### Calculated distance to the site's neighbours and change in volume per atom for a set of point defects in crystals that contain scandium

For 10 point defects in crystals that contain scandium, the distance to the site's neighbours and change in volume per atom listed in the table are results of calculations carried out with UPET at the PET-OMat-S level.

```
crystal	crystal structure	defect	mean distance to neighbours (Å)	change in volume (%)
ScAl3In2N6	P3m1	Zn-doped, cell of 36 atoms	2.0120	-1.4
ScBO3	R-3c	12.5% Sn	2.1098	-0.1
Sc5AlN6	C2/m	Hf-doped, cell of 36 atoms	2.2145	0.2
YSc3Al2N6	P3m1	5.56% C	2.2574	0.6
Y2Sc2AlN5	R3m	6.67% C	2.3079	0.8
ScAlN2	P3m1	Si-doped, cell of 36 atoms	2.4331	4.3
ScAl2InS6	R3	Ga-doped, cell of 40 atoms	2.5120	0.4
ScAuSi	P-6m2	In-doped, cell of 24 atoms	2.6301	2.2
Sc2S3	C2/m	Br-doped, cell of 30 atoms	2.8166	0.3
YSc3Al3N7	R3m	14.3% Si	2.8293	9.0
```

Zn-doped ScAl3In2N6 has the smallest change in volume per atom in the table, -1.4 %, whereas that of YSc3Al3N7 with 14.3% Si, 9.0 %, is the largest. The data suggest that the change in volume per atom is generally larger in crystals whose distance to the site's neighbours is larger. One pair that goes against it is Br-doped Sc2S3 and Y2Sc2AlN5 with 6.67% C. Although Br-doped Sc2S3 has the larger distance to the site's neighbours, 2.8166 Å compared with 2.3079 Å, its change in volume per atom of 0.3 % is smaller than the 0.8 % of Y2Sc2AlN5 with 6.67% C. Averaged over the 3 crystals that contain yttrium, the change in volume per atom is 3.5 %, while the other crystals average 0.8 %.